# Crystals of space group P6/mmm that contain carbon: mean nearest-neighbour distance, density and formation energy

This table holds calculated mean nearest-neighbour distance, density and formation energy for 10 crystals of space group P6/mmm that contain carbon. The method is PBEsol, and the program is the unnamed code. Mean atomic mass comes straight from the formula, not from the calculations.

| crystal | mean nearest-neighbour distance (Å) | mean atomic mass (u) | density (g/cm³) | formation energy (eV/atom) |
|---|---|---|---|---|
| HfC2 | 2.037 | 67.5 | 12.0 | 0.713 |
| LaZn3C2 | 2.378 | 59.8 | 7.5 | 0.621 |
| YZn3C2 | 2.342 | 51.5 | 6.8 | 0.595 |
| ScZn3C2 | 2.299 | 44.2 | 6.2 | 0.657 |
| TiC2 | 1.833 | 24.0 | 5.2 | 0.403 |
| PdC6 | 1.574 | 25.5 | 4.5 | 0.320 |
| NiC6 | 1.548 | 18.7 | 3.8 | 0.322 |
| CuC6 | 1.556 | 19.4 | 3.7 | 0.418 |
| AgC6 | 1.689 | 25.7 | 3.2 | 0.323 |
| ZnC6 | 1.741 | 19.6 | 2.1 | 0.186 |

Crystals with a higher density mostly have a higher formation energy too. CuC6 and PdC6 are one counterexample. The density of PdC6 (4.5 g/cm³) is higher than that of CuC6 (3.7 g/cm³), but the formation energy of PdC6 (0.320 eV/atom) is lower than that of CuC6 (0.418 eV/atom). The density ranges from 2.1 g/cm³ for ZnC6 up to 12.0 g/cm³ for HfC2. In ScZn3C2 6.2 g/cm³, YZn3C2 6.8 g/cm³, LaZn3C2 7.5 g/cm³, one element moves down its group and the density increases step by step.